I ran r2SCAN calculations in VASP 6.6.1 for 9 crystals that contain silicon, and the table collects their band gaps. I used structures that had already been relaxed with PBEsol. Mean atomic masses are not from the calculations but from the formulas.

```json
[
  {"crystal": "Ta2Pt6Si (P-6)", "band gap (eV)": 0.0, "mean atomic mass (u)": 173.4},
  {"crystal": "Co2Si (I4/mmm)", "band gap (eV)": 0.0, "mean atomic mass (u)": 48.7},
  {"crystal": "Si5Ge3 (P-43m)", "band gap (eV)": 0.7, "mean atomic mass (u)": 44.8},
  {"crystal": "NiIrSi (Amm2)", "band gap (eV)": 0.0, "mean atomic mass (u)": 93.0},
  {"crystal": "ZrSiO4 (P321)", "band gap (eV)": 5.2, "mean atomic mass (u)": 30.6},
  {"crystal": "YScV2Si4S4 (I4mm)", "band gap (eV)": 0.0, "mean atomic mass (u)": 39.7},
  {"crystal": "In2Si2O7 (C2/m)", "band gap (eV)": 3.6, "mean atomic mass (u)": 36.2},
  {"crystal": "CrSi2 (P6_222)", "band gap (eV)": 0.6, "mean atomic mass (u)": 36.1},
  {"crystal": "SiO2 (Fddd)", "band gap (eV)": 6.3, "mean atomic mass (u)": 20.0}
]
```

I would not tell In2Si2O7 and CrSi2 apart by mean atomic mass (36.2 u and 36.1 u), but their band gap values, 3.6 eV and 0.6 eV, differ clearly. As a rule, the higher the mean atomic mass, the smaller the band gap, although the trend is not strict.

One exception is Si5Ge3: its mean atomic mass is higher than that of YScV2Si4S4 (44.8 u against 39.7 u), yet its band gap is larger (0.7 eV against 0.0 eV). Of the entries, 3 contain oxygen. Their mean band gap is 5.0 eV, while the other crystals come to 0.2 eV.